For 12 crystals that contain lanthanum, the volume per atom, band gap and effective electron mass were calculated with r2SCAN+rVV10 using the unnamed code. The results are given in the table.

| crystal | structure | volume per atom (Å³) | band gap (eV) | electron mass (mₑ) |
|---|---|---|---|---|
| LaGaB2O6 | R3 | 11.4 | 4.4 | 0.65 |
| LaGaIn2O6 | R3 | 12.5 | 2.6 | 0.27 |
| LaYGeI2 | P2/m | 35.0 | 0.4 | 0.35 |
| LaTa2AlS8 | Cm | 23.4 | 1.1 | 0.80 |
| LaAl2GaO6 | R3 | 10.3 | 4.8 | 0.40 |
| LaGaBi2O6 | R3 | 14.6 | 2.9 | 2.00 |
| La4TeSO4 | Cmmm | 20.9 | 2.8 | 0.74 |
| La2HfPbO6 | R-3 | 15.9 | 2.5 | 1.49 |
| La2ZrPbO6 | R-3 | 16.1 | 2.6 | 1.67 |
| LaLuZr2O7 | Imma | 13.5 | 3.6 | 0.67 |
| La3LuO6 | Cm | 15.4 | 4.2 | 1.42 |
| LaTaO4 | P2/c | 13.7 | 4.4 | 1.58 |

Among the listed crystals, the volume per atom is largest for LaYGeI2 (35.0 Å³) and smallest for LaAl2GaO6 (10.3 Å³). Crystals with a larger band gap tend to have a smaller volume per atom, although not without exception.

One deviation concerns La3LuO6 and LaGaIn2O6: with 4.2 eV against 2.6 eV, La3LuO6 has the larger band gap, yet its volume per atom, 15.4 Å³, is larger than the 12.5 Å³ of LaGaIn2O6. A further exception is La4TeSO4: its band gap of 2.8 eV is larger than that of La2HfPbO6 (2.5 eV), yet its volume per atom of 20.9 Å³ is larger than that of La2HfPbO6 (15.9 Å³).